Calculated minimum optical phonon frequency, net spin moment per atom, volume per atom and maximum zone-centre phonon frequency without LO shift of crystals that contain calcium

The table below lists minimum optical phonon frequency, net spin moment per atom, volume per atom and maximum zone-centre phonon frequency without LO shift for 17 crystals that contain calcium, all calculated at the PBEsol level with the unnamed code.

| crystal | structure | min. optical phonon at Γ (cm⁻¹) | net moment per atom (μB) | volume per atom (Å³) | max. phonon at Γ, no LO shift (cm⁻¹) |
|---|---|---|---|---|---|
| Ca2LiRuO6 | I4/m | -78.9 | 0.072 | 10.834 | 737.00 |
| CaCo2O6 | P-31m | 178.2 | 0.444 | 11.110 | 671.46 |
| Ca2Cr2O5 | P4/mmm | -91.3 | 0.647 | 11.410 | 628.97 |
| Ca2GaOsO6 | Fm-3m | -225.4 | 0.255 | 11.429 | 887.72 |
| SrCaRu2O6 | I-42m | -130.6 | 0.310 | 11.549 | 687.64 |
| Ca2VO4 | I4/mmm | 126.6 | 0.111 | 11.644 | 668.85 |
| Ca2FePbO6 | I4/m | -154.5 | 0.259 | 12.012 | 613.98 |
| CaRh2O6 | P-31m | 151.1 | 0.212 | 12.356 | 618.00 |
| CaReF6 | R-3m | -65.7 | 0.375 | 12.611 | 643.42 |
| CaIr2O6 | P-31m | 157.1 | 0.219 | 12.674 | 635.19 |
| Ca3MnO4 | P4/mmm | -119.9 | 0.625 | 12.832 | 544.42 |
| BaCaInRuO6 | F-43m | -197.1 | 0.300 | 13.166 | 803.97 |
| CaNiF3 | cubic perovskite | -175.2 | 0.246 | 13.208 | 452.48 |
| Ca2LaRuO6 | R-3 | 129.1 | 0.300 | 13.793 | 695.07 |
| CaCoNiGe2 | I-4m2 | 124.9 | 0.147 | 15.866 | 279.64 |
| CaMnF6 | Fm-3m | -32.8 | 0.375 | 16.468 | 648.34 |
| CaCoNiSn2 | I-4m2 | 56.8 | 0.190 | 19.691 | 244.19 |

Ranked by net spin moment per atom, Ca2Cr2O5 stands at the top with 0.647 μB and Ca2LiRuO6 at the bottom with 0.072 μB. Across these crystals, minimum optical phonon frequency does not follow net spin moment per atom in any obvious way. No steady trend in net spin moment per atom appears down the group in CaCo2O6 0.444 μB, CaRh2O6 0.212 μB, CaIr2O6 0.219 μB.

Where the phonon table shows a negative frequency, the frequency is in fact imaginary. This indicates that the structure is not stable in its present form.